Below are the effective electron mass, minimum direct gap and density of 10 crystals that contain tantalum, all calculated with LDA in VASP 6.6.1. Keep in mind that some of these crystals exist only on paper, and the calculations say nothing about whether each one can be made.

\begin{tabular}{lrrrr}
\hline
crystal & structure & electron mass (mₑ) & minimum direct gap (eV) & density (g/cm³) \\
\hline
TaGaO4 & C2 & 0.78 & 3.37 & 5.7 \\
TaNbH2O6 & R-3 & 0.51 & 2.64 & 7.1 \\
Sr2TaBiO6 & I4/m & 0.59 & 2.48 & 7.7 \\
NaLiTaVO6 & R3 & 2.35 & 2.23 & 5.8 \\
TaInGe2O6 & Fm-3m & 0.29 & 1.63 & 6.9 \\
ScTaGe2O6 & Fm-3m & 0.28 & 1.70 & 6.2 \\
TaNbGa2O8 & I-4m2 & 1.35 & 3.28 & 6.9 \\
Na2TaNbO6 & P4/mmm & 0.39 & 2.02 & 5.7 \\
K2TaNbO6 & R-3m & 0.38 & 1.76 & 6.0 \\
Ba2TaSbO6 & Fm-3m & 0.74 & 1.53 & 7.5 \\
\hline
\end{tabular}

Between the minimum direct gap and the density there is no clear connection in these results.